Computed Young's modulus, longitudinal speed of sound, density and Poisson's ratio across crystals of space group Pm

For 8 crystals of space group Pm, Young's modulus, longitudinal speed of sound, density and Poisson's ratio were computed with UPET 0.3.1 at the PET-OMAD-S level and are collected below. Whether each of these crystals can be synthesised is not settled by such calculations. Some of them exist only on paper.

```
crystal       Young's modulus (GPa)  longitudinal speed of sound (km/s)  density (g/cm³)  Poisson's ratio
Ba4ICl7                       31.82                                 3.4            4.308            0.338
Li4Cd2GeSnS8                  41.60                                 4.2            3.364            0.324
Cu4Bi3SbS8                    63.35                                 3.8            6.267            0.319
Al2GaBP2N2                   187.94                                 8.2            3.528            0.273
ZrHf3Ti2N6                   365.72                                 6.5           10.343            0.251
Pt2Ir2Si3Ge                  201.57                                 4.8           13.067            0.328
HfTi2WSi4                    251.00                                 6.1            7.968            0.247
SiSnPbC                       82.55                                 4.1            6.835            0.305
```

Where the Poisson's ratio is higher, the Young's modulus is usually lower. An exception is Pt2Ir2Si3Ge, whose Poisson's ratio of 0.328 exceeds that of Cu4Bi3SbS8 (0.319), yet whose Young's modulus (201.57 GPa) is higher than that of Cu4Bi3SbS8 (63.35 GPa). Across the set, Poisson's ratio spans 0.247 (HfTi2WSi4) to 0.338 (Ba4ICl7).